I ran PBEsol calculations in Quantum ESPRESSO for 9 crystals that contain gallium and collected their mean nearest-neighbour distance, density of states near the Fermi level and band gap in the table below. These calculations do not show whether all of these crystals can be made. Some of them exist only on paper.

| crystal | structure | mean nearest-neighbour distance (Å) | DOS within 0.2 eV of the Fermi level (states/eV per atom) | band gap (eV) |
|---|---|---|---|---|
| Ga3InSb3As | P3m1 | 2.60 | 0.065 | 0.00 |
| GaInB2N4 | P4/mmm | 1.83 | 0.091 | 0.00 |
| GaInO2 | R3m | 1.97 | 0.118 | 0.00 |
| GaCuAg | I4mm | 2.60 | 0.241 | 0.00 |
| GaCuSO | P3m1 | 2.10 | 0.310 | 0.00 |
| ZnGa4Ni | C2/m | 2.43 | 0.315 | 0.00 |
| ZnGa4 | P4/nbm | 2.62 | 0.351 | 0.00 |
| TiGa2Ag | P4/mmm | 2.77 | 0.439 | 0.00 |
| ZrGa | WC type | 2.95 | 1.148 | 0.00 |

No crystal in the table exceeds ZrGa in mean nearest-neighbour distance (2.95 Å), and none falls below GaInB2N4 (1.83 Å). In general, a higher density of states near the Fermi level goes with a larger mean nearest-neighbour distance in this set, with some exceptions. I find that GaCuSO and Ga3InSb3As break the tendency. GaCuSO has the higher density of states near the Fermi level (0.310 states/eV per atom to 0.065 states/eV per atom), while its mean nearest-neighbour distance, 2.10 Å, is smaller than that of Ga3InSb3As, 2.60 Å.